Exercise: densities of states near the Fermi level for a set of crystals of space group Pmn2_1

Consider the following 10 crystals of space group Pmn2_1. Their densities of states near the Fermi level were calculated using VASP at the r2SCAN level, and the results are given in the table. It should be borne in mind that the atomic positions and cell shapes come from a prior relaxation with PBE. The mean atomic mass listed here is fixed by the formula and is not part of the computed data.

```
crystal   mean atomic mass (u)  DOS within 0.2 eV of the Fermi level (states/eV per atom)
CuAg2Sn                  99.50                                                      0.260
NiPtSiGe                 88.62                                                      0.264
IrRuSi2                  87.36                                                      0.265
TaIrSi2                 107.33                                                      0.354
CoNiSiGe                 54.59                                                      0.356
TiPtSiGe                 85.92                                                      0.367
TiPtSi2                  74.78                                                      0.396
TiMoSi2                  50.00                                                      0.439
TiMoN                    52.61                                                      0.514
TiTaSiGe                 82.38                                                      0.564
```

The density of states near the Fermi level and the mean atomic mass broadly move in opposite directions: the crystals with a higher density of states near the Fermi level are, for the most part, those with a lower mean atomic mass. Compare TaIrSi2 with NiPtSiGe. The density of states near the Fermi level of TaIrSi2 is higher (0.354 states/eV per atom against 0.264 states/eV per atom), while its mean atomic mass is higher (107.33 u against 88.62 u).

We cannot tell from such calculations whether every crystal here can be made, and some are known only on paper.